The 6 sheets that contain selenium below are listed with their ionisation energy, band gap and electron affinity, computed by WC in PySCF 2.15.1. The geometries were taken from a prior relaxation with PBE+D3(BJ).

| crystal | form | ionisation energy (eV) | band gap (eV) | electron affinity (eV) |
|---|---|---|---|---|
| PtSnSe4 | 2 layers | 5.3 | 0.6 | 4.635 |
| WSe2 | single layer | 5.1 | 1.6 | 3.420 |
| HfSe2 | 4 layers | 5.6 | 0.4 | 5.192 |
| TiSe2 | turned 180°, Se over Se | 6.0 | 0.3 | 5.693 |
| MoSe2 | 4 layers | 5.0 | 0.8 | 4.177 |
| PtSe2 | parallel, Se over a deeper Se | 4.8 | 0.2 | 4.602 |

Crystals with a higher ionisation energy tend to have a larger electron affinity. Counter to this, WSe2 combines a higher ionisation energy than PtSe2 (5.1 eV against 4.8 eV) with a smaller electron affinity (3.420 eV against 4.602 eV). No crystal in the table exceeds TiSe2 in ionisation energy (6.0 eV), and none falls below PtSe2 (4.8 eV).